Results for phosphorus-doped crystals: distance to the site's neighbours and substitution energy

Using the unnamed code, PBE calculations were carried out for 12 phosphorus-doped crystals. The table holds their calculated distance to the site's neighbours and substitution energy.

\begin{tabular}{lrrrr}
\hline
crystal & crystal structure & defect & mean distance to neighbours (Å) & substitution energy (eV) \\
\hline
Bi4Te3S3 & – & P-doped, sheet, cell of 20 atoms & 2.74 & 1.766 \\
ZrGeTe & P4/nmm & P-doped, cell of 24 atoms & 3.17 & 0.132 \\
ZnCd3SeS3 & Pmm2 & P-doped, cell of 32 atoms & 2.47 & 2.218 \\
ZrHfSi2O8 & I-4 & P-doped, cell of 24 atoms & 2.17 & 7.904 \\
Zr3Hf2S10 & – & P-doped, sheet, cell of 30 atoms & 2.58 & 2.692 \\
CoPdO2 & R-3m & P-doped, cell of 28 atoms & 2.09 & 2.826 \\
SnSiO4 & C222\_1 & P-doped, cell of 24 atoms & 2.26 & 4.466 \\
GeSb2Te4 & R3m & P-doped, cell of 28 atoms & 2.66 & 0.659 \\
ZrTa6C7 & R-3m & P-doped, cell of 42 atoms & 2.46 & 1.416 \\
Bi2Sb2As2Te7Se2 & – & P-doped, sheet, cell of 30 atoms & 2.96 & 1.339 \\
TiSnSe3S & – & P-doped, sheet, cell of 36 atoms & 2.43 & 2.069 \\
Cd2SeS & Pm & P-doped, cell of 32 atoms & 2.54 & 2.093 \\
\hline
\end{tabular}

- Where the substitution energy was higher, the distance to the site's neighbours was usually smaller.
- P-doped Zr3Hf2S10 and P-doped ZrTa6C7 went against this tendency. P-doped Zr3Hf2S10 had the higher substitution energy (2.692 eV against 1.416 eV), yet its distance to the site's neighbours (2.58 Å) was larger than that of P-doped ZrTa6C7 (2.46 Å).
- The comparison of P-doped ZnCd3SeS3 with P-doped TiSnSe3S also went against the tendency: with the higher substitution energy of the two (2.218 eV against 2.069 eV), P-doped ZnCd3SeS3 still had the larger distance to the site's neighbours (2.47 Å against 2.43 Å).
- Averaged over the 3 crystals that contain oxygen, the substitution energy was 5.065 eV, against 1.598 eV for the rest.

The defect energies assumed neutral defects and exchange of atoms with the pure elements.